Crystals of space group P-1 that contain oxygen: band gap on the k-point mesh and net spin moment per atom

Calculated with r2SCAN in VASP: band gap on the k-point mesh and net spin moment per atom for 15 crystals of space group P-1 that contain oxygen. Geometries come from an earlier relaxation with PBE+U. A gap below 0.1 eV counts as zero.

```json
[
  {"crystal": "NbFeO4", "gap on the k-point mesh (eV)": 1.9, "net moment per atom (μB)": 0.00},
  {"crystal": "Mn3Tl2O7", "gap on the k-point mesh (eV)": 1.3, "net moment per atom (μB)": 0.75},
  {"crystal": "Cs3RbFeO3", "gap on the k-point mesh (eV)": 1.1, "net moment per atom (μB)": 0.50},
  {"crystal": "Cs4NiO3", "gap on the k-point mesh (eV)": 0.9, "net moment per atom (μB)": 0.25},
  {"crystal": "Rb4MnO4", "gap on the k-point mesh (eV)": 0.7, "net moment per atom (μB)": 0.33},
  {"crystal": "Li4MnFe3O8", "gap on the k-point mesh (eV)": 0.6, "net moment per atom (μB)": 0.06},
  {"crystal": "Ni3PtBi2O8", "gap on the k-point mesh (eV)": 0.5, "net moment per atom (μB)": 0.14},
  {"crystal": "Li3NiIrO5", "gap on the k-point mesh (eV)": 0.5, "net moment per atom (μB)": 0.00},
  {"crystal": "Cs2LaV2O7", "gap on the k-point mesh (eV)": 0.4, "net moment per atom (μB)": 0.08},
  {"crystal": "Li3V2FeO6", "gap on the k-point mesh (eV)": 0.4, "net moment per atom (μB)": 0.00},
  {"crystal": "CrCu2P2O8", "gap on the k-point mesh (eV)": 0.3, "net moment per atom (μB)": 0.00},
  {"crystal": "TiVMn2O6", "gap on the k-point mesh (eV)": 0.1, "net moment per atom (μB)": 0.00},
  {"crystal": "Ca2VPdO5", "gap on the k-point mesh (eV)": 0.0, "net moment per atom (μB)": 0.06},
  {"crystal": "Cr8Ag5O16", "gap on the k-point mesh (eV)": 0.0, "net moment per atom (μB)": 0.72},
  {"crystal": "Mn3CoAg3O8", "gap on the k-point mesh (eV)": 0.0, "net moment per atom (μB)": 0.87}
]
```

Mean net spin moment per atom: 0.04 μB for the 4 crystals that contain vanadium, 0.33 μB for the others. Here net spin moment per atom says little about band gap on the k-point mesh.